# Calculated values: minimum optical phonon frequency, maximum zone-centre phonon frequency without LO shift and minimum direct gap of crystals of three elements

Listed here are 11 crystals of three elements together with their minimum optical phonon frequency, maximum zone-centre phonon frequency without LO shift and minimum direct gap. All values were obtained from AM05 calculations carried out in Quantum ESPRESSO 7.5.

| crystal | min. optical phonon at Γ (cm⁻¹) | max. phonon at Γ, no LO shift (cm⁻¹) | minimum direct gap (eV) |
|---|---|---|---|
| ScNbO4 (P-4m2) | -145.7 | 653 | 2.18 |
| Sc2SeO2 (I4/mmm) | 28.8 | 597 | 2.01 |
| CsNbO3 (P4mm) | 82.2 | 852 | 2.61 |
| CaSnO3 (cubic perovskite) | -144.8 | 732 | 2.56 |
| GaAlSb2 (P-4m2) | 58.7 | 324 | 0.50 |
| BaLiBi (P-6m2) | 58.4 | 330 | 0.34 |
| CaTiO3 (cubic perovskite) | -144.6 | 577 | 2.34 |
| BaGeO3 (Amm2) | 93.0 | 720 | 1.44 |
| CaLiP (P-62m) | 148.1 | 397 | 1.29 |
| KNbO3 (P4mm) | -123.5 | 611 | 2.45 |
| Ba2PI (R-3m) | 51.7 | 204 | 1.29 |

At 2.61 eV, CsNbO3 has the largest minimum direct gap in the table, and BaLiBi, at 0.34 eV, has the smallest. Crystals with a higher maximum zone-centre phonon frequency without LO shift generally have a larger minimum direct gap as well. Against this tendency, the minimum direct gap of BaGeO3 is smaller than that of CaTiO3, 1.44 eV as opposed to 2.34 eV, even though BaGeO3 has the higher maximum zone-centre phonon frequency without LO shift of the two (720 cm⁻¹ as opposed to 577 cm⁻¹). Taken as a group, the 7 crystals that contain oxygen average 2.23 eV in minimum direct gap. The others average 0.85 eV. In terms of maximum zone-centre phonon frequency without LO shift, CaSnO3 (732 cm⁻¹) and BaGeO3 (720 cm⁻¹) are almost indistinguishable. Their minimum direct gap, however, is 2.56 eV and 1.44 eV respectively. In the table of phonon frequencies, a negative value denotes an imaginary frequency, which indicates that the structure is not stable in this form.